## Band gap, electron affinity and ionisation energy for a set of films with (110) faces

The table below lists the band gap, electron affinity and ionisation energy of 11 films with (110) faces, all calculated at the PBE+D3(BJ) level with VASP. Structural relaxation had been carried out in advance with PBEsol.

```json
[
  {"crystal": "In2AsN(110)", "crystal structure": "–", "film": "9 Å, N at the surface", "band gap (eV)": 0.168, "electron affinity (eV)": 4.617, "ionisation energy (eV)": 4.79},
  {"crystal": "InAs(110)", "crystal structure": "zinc blende", "film": "6.4 Å", "band gap (eV)": 0.400, "electron affinity (eV)": 4.467, "ionisation energy (eV)": 4.87},
  {"crystal": "BP(110)", "crystal structure": "zinc blende", "film": "9.6 Å", "band gap (eV)": 0.479, "electron affinity (eV)": 5.081, "ionisation energy (eV)": 5.56},
  {"crystal": "Sn2SeS3(110)", "crystal structure": "Imm2", "film": "10.5 Å", "band gap (eV)": 0.709, "electron affinity (eV)": 5.122, "ionisation energy (eV)": 5.83},
  {"crystal": "GaAs(110)", "crystal structure": "zinc blende", "film": "10.0 Å", "band gap (eV)": 0.744, "electron affinity (eV)": 4.151, "ionisation energy (eV)": 4.89},
  {"crystal": "GeSn(110)", "crystal structure": "zinc blende", "film": "6.5 Å, H-capped", "band gap (eV)": 0.963, "electron affinity (eV)": 3.635, "ionisation energy (eV)": 4.60},
  {"crystal": "MgZnO2(110)", "crystal structure": "P4/mmm", "film": "10.6 Å", "band gap (eV)": 1.304, "electron affinity (eV)": 3.157, "ionisation energy (eV)": 4.46},
  {"crystal": "ZnCdTe2(110)", "crystal structure": "I-42d", "film": "11.1 Å", "band gap (eV)": 1.556, "electron affinity (eV)": 3.609, "ionisation energy (eV)": 5.16},
  {"crystal": "KNaLi2Te2(110)", "crystal structure": "Pmma", "film": "4.6 Å", "band gap (eV)": 2.088, "electron affinity (eV)": 1.842, "ionisation energy (eV)": 3.93},
  {"crystal": "KF(110)", "crystal structure": "rock salt", "film": "5.6 Å", "band gap (eV)": 4.370, "electron affinity (eV)": 1.066, "ionisation energy (eV)": 5.44},
  {"crystal": "CsRbCl2(110)", "crystal structure": "P4/mmm", "film": "10.1 Å", "band gap (eV)": 4.614, "electron affinity (eV)": 1.148, "ionisation energy (eV)": 5.76}
]
```

In most cases, the crystal with the larger electron affinity of a given pair is the one with the smaller band gap. The tendency does not hold for Sn2SeS3(110) and In2AsN(110). Although the electron affinity of Sn2SeS3(110) is larger (5.122 eV as against 4.617 eV), its band gap of 0.709 eV is larger than the 0.168 eV of In2AsN(110). Of the crystals in the table, CsRbCl2(110) has the largest band gap, at 4.614 eV, and In2AsN(110) the smallest, at 0.168 eV.